For 14 crystals of space group I4_1/a, the minimum direct gaps listed in the table are results of calculations carried out with VASP 6.6.1 at the G0W0@PBE level. The crystal structures used here had previously been relaxed with PBEsol. The column of mean atomic masses derives from the formulas and not from the calculations.

```
crystal  minimum direct gap (eV)  mean atomic mass (u)
CaSO4                      9.356                    23
SrWO4                      6.492                    56
HfGeO4                     6.335                    53
CaSeO4                     6.209                    31
ZrGeO4                     5.916                    38
YVO4                       4.705                    34
BiAsO4                     4.381                    58
NaIO4                      4.254                    36
CaTeO4                     4.167                    39
Li4NF                      3.925                    10
SnSiO4                     3.770                    35
LiIO4                      3.583                    33
InAsO4                     2.834                    42
GeSnO4                     2.439                    43
```

Across the table, the minimum direct gap and the mean atomic mass appear largely unrelated. Along the series CaSO4 9.356 eV, CaSeO4 6.209 eV, CaTeO4 4.167 eV, where only one element changes down a group of the periodic table, the minimum direct gap falls at every step.